# Table of band gap and mean nearest-neighbour distance for a set of films with (0001) faces that contain oxygen

Calculations with PBE in SIESTA have now been completed for 7 films with (0001) faces that contain oxygen, and the table presents the resulting band gap and mean nearest-neighbour distance.

\begin{tabular}{lrrrr}
\hline
crystal & crystal structure & film & band gap (eV) & mean nearest-neighbour distance (Å) \\
\hline
In2O3(0001) & R-3c & 7.4 Å & 1.6 & 2.1080 \\
Ti2O3(0001) & R-3c & 9.3 Å & 0.0 & 1.9460 \\
Sc2Se2O(0001) & – & 7 Å, Se at the surface & 0.0 & 2.4251 \\
Sc2S2O(0001) & – & 7 Å, S at the surface & 0.0 & 2.3319 \\
Sc2O3(0001) & P-3m1 & 11.1 Å & 3.8 & 2.1238 \\
SiO2(0001) & P3\_121 & 16.4 Å & 3.7 & 1.6248 \\
YOF(0001) & R-3m & 18.8 Å & 4.6 & 2.3299 \\
\hline
\end{tabular}

The data do not show any evident connection between the band gap and the mean nearest-neighbour distance.